## Maximum zone-centre phonon frequency without LO shift, Poisson's ratio and Young's modulus in a set of crystals of three elements

Below are the maximum zone-centre phonon frequency without LO shift, Poisson's ratio and Young's modulus of 6 crystals of three elements. They were calculated with PBE+U. The program was the unnamed code.

```json
[
  {"crystal": "SrCeO3 (P3m1)", "max. phonon at Γ, no LO shift (cm⁻¹)": 506.11, "Poisson's ratio": 0.38, "Young's modulus (GPa)": 75.23},
  {"crystal": "ZrGeO4 (Cmmm)", "max. phonon at Γ, no LO shift (cm⁻¹)": 756.55, "Poisson's ratio": 0.28, "Young's modulus (GPa)": 262.58},
  {"crystal": "HfGeO4 (Cmmm)", "max. phonon at Γ, no LO shift (cm⁻¹)": 769.60, "Poisson's ratio": 0.27, "Young's modulus (GPa)": 277.49},
  {"crystal": "HfGeO4 (F-43m)", "max. phonon at Γ, no LO shift (cm⁻¹)": 988.66, "Poisson's ratio": 0.41, "Young's modulus (GPa)": 51.26},
  {"crystal": "TiSiO4 (F-43m)", "max. phonon at Γ, no LO shift (cm⁻¹)": 1051.41, "Poisson's ratio": 0.39, "Young's modulus (GPa)": 72.05},
  {"crystal": "SnSiO4 (F-43m)", "max. phonon at Γ, no LO shift (cm⁻¹)": 1060.88, "Poisson's ratio": 0.40, "Young's modulus (GPa)": 61.29}
]
```

Sorted by Young's modulus, the crystals stand in exactly the reverse order of their Poisson's ratio. There is no exception.